# Computed surface energy and density of states near the Fermi level of films that contain tantalum

The table below lists the surface energy and density of states near the Fermi level of 14 films that contain tantalum, calculated with PBE in VASP 6.6.1.

| crystal | crystal structure | film | surface energy (J/m²) | DOS within 0.2 eV of the Fermi level (states/eV per atom) |
|---|---|---|---|---|
| TiTa4WC6(010) | C2/m | 14.1 Å | 3.26 | 0.401 |
| TaVN2(100) | Imm2 | 8.6 Å | 3.05 | 0.661 |
| TaVN(100) | P4/nmm | 4.6 Å | 2.87 | 0.820 |
| TaNb3Ru4(010) | Cmmm | 18.0 Å | 2.82 | 0.877 |
| TaAl(010) | Cmmm | 6.3 Å | 2.01 | 0.632 |
| Ta3Si4Ge2(001) | C2 | 20.0 Å | 1.98 | 0.561 |
| ZrTaMo(010) | Cmmm | 13.9 Å | 1.77 | 1.298 |
| TaN(10-10) | NiAs type | 10.1 Å | 1.69 | 0.300 |
| TaNbC2(110) | P4/mmm | 4.5 Å | 1.65 | 0.405 |
| TiTaGe2(010) | Amm2 | 7.6 Å | 1.57 | 0.855 |
| TaNbWC3(010) | Imm2 | 6.7 Å | 1.40 | 0.492 |
| Ta3WO8(010) | Cmmm | 10.6 Å | 1.27 | 0.537 |
| TaNbGa6(110) | Cmme | 11.5 Å | 1.19 | 0.531 |
| Ta2NbTe6(010) | Cm | 5.4 Å | 0.45 | 0.694 |

Knowing the density of states near the Fermi level of one of these crystals doesn't tell you much about its surface energy. Of all the crystals here, TiTa4WC6(010) has the highest surface energy (3.26 J/m²), while Ta2NbTe6(010) has the lowest (0.45 J/m²).